## Work function, mean nearest-neighbour distance and surface energy of films with (110) faces that contain silicon

Below you'll find the work function, mean nearest-neighbour distance and surface energy of 12 films with (110) faces that contain silicon. Everything was calculated in GPAW at the PBE level.

| crystal | crystal structure | film | work function (eV) | mean nearest-neighbour distance (Å) | surface energy (J/m²) |
|---|---|---|---|---|---|
| WSiGe(110) | I4mm | 9.3 Å | 4.39 | 2.5613 | 1.9 |
| Ni2SiGe(110) | Pmm2 | 9.1 Å | 4.65 | 2.3468 | 0.7 |
| ScVSi4(110) | F222 | 6.3 Å | 4.12 | 2.4649 | 1.6 |
| TiSi(110) | rock salt | 7.2 Å | 4.46 | 2.5177 | 1.9 |
| TiMoSi2Ge2(110) | F222 | 8.4 Å | 4.24 | 2.5308 | 1.9 |
| Si(110) | I4_1/amd | 6.8 Å | 4.89 | 2.4432 | 1.1 |
| PdSi(110) | P4/nmm | 9.6 Å | 4.81 | 2.4587 | 0.7 |
| CoNiSi4(110) | I4_1/amd | 7.6 Å | 4.96 | 2.3251 | 1.5 |
| WMoSi4(110) | Cmme | 5.9 Å | 4.83 | 2.4379 | 2.4 |
| BaSi2(110) | I4_1/amd | 8.3 Å | 3.13 | 2.6839 | 0.6 |
| ZrMoSi(110) | Fmmm | 6.6 Å | 3.79 | 2.6116 | 2.2 |
| GeSiC2(110) | P4/mmm | 4.2 Å | 4.57 | 2.0415 | 0.9 |

The largest mean nearest-neighbour distance in the table belongs to BaSi2(110), at 2.6839 Å, and the smallest to GeSiC2(110), at 2.0415 Å. Mean nearest-neighbour distance and work function mostly pull in opposite directions in this table. It doesn't hold for Si(110) compared with GeSiC2(110). Its mean nearest-neighbour distance is larger (2.4432 Å against 2.0415 Å), yet its work function, at 4.89 eV, is larger than that of GeSiC2(110), at 4.57 eV.